Listed here are 15 point defects in crystals that contain tellurium with their defect formation energy and density of states near the Fermi level. All values were calculated with PBE+D3(BJ) in GPAW.

| crystal | crystal structure | defect | defect formation energy (eV) | DOS within 0.4 eV of the Fermi level (states/eV per atom) |
|---|---|---|---|---|
| NiTe2 | CdI2 type | Te vacancy, cell of 26 atoms | 1.7 | 0.563 |
| HfTeSe | P3m1 | Hf vacancy (next to 6 Se), cell of 35 atoms | 6.6 | 0.403 |
| WMoTe4 | P2_1/m | Te vacancy (site 2 of 4), cell of 23 atoms | 2.6 | 0.392 |
| ZrTe2 | CdI2 type | H interstitial, cell of 28 atoms | 0.4 | 0.347 |
| ZrTiTe2Se2 | P2/m | Zr-on-Ti antisite, −0.8% biaxial strain in the (001) plane, cell of 24 atoms | −0.6 | 0.335 |
| Pt3TeSe5 | P3m1 | Pt vacancy (site 2 of 3), cell of 35 atoms | 2.1 | 0.332 |
| P4Te3 | R-3m | Te-on-P antisite (3-fold site), cell of 28 atoms | 0.4 | 0.318 |
| NbWTe2Se2 | P3m1 | Nb-on-Te antisite (next to 3 Nb), cell of 24 atoms | 2.4 | 0.305 |
| Hf4Te3Se3S2 | P3m1 | Se vacancy (site 2 of 3), cell of 35 atoms | 3.7 | 0.294 |
| Sn4TeSe3S4 | P3m1 | Sn-on-S antisite (site 3 of 4), cell of 36 atoms | 1.6 | 0.290 |
| Sn2TeSeS2 | P3m1 | Sn vacancy (next to 3 Se and 3 Te), −0.75% biaxial strain in the (0001) plane, cell of 23 atoms | 1.9 | 0.253 |
| ZrHfTe2Se2 | P2/m | Zr-on-Hf antisite, cell of 24 atoms | −0.1 | 0.252 |
| InBi2SbTe6 | R3m | Te-on-Bi antisite (site 1 of 2), cell of 30 atoms | 1.0 | 0.244 |
| ZrTeSe | P3m1 | Se-on-Zr antisite, cell of 27 atoms | 3.8 | 0.231 |
| BiSb3Te6 | Cm | Bi-on-Te antisite (next to 2 Sb), cell of 30 atoms | 0.1 | 0.225 |

In this set of crystals, the defect formation energy does not follow the density of states near the Fermi level in any clear way.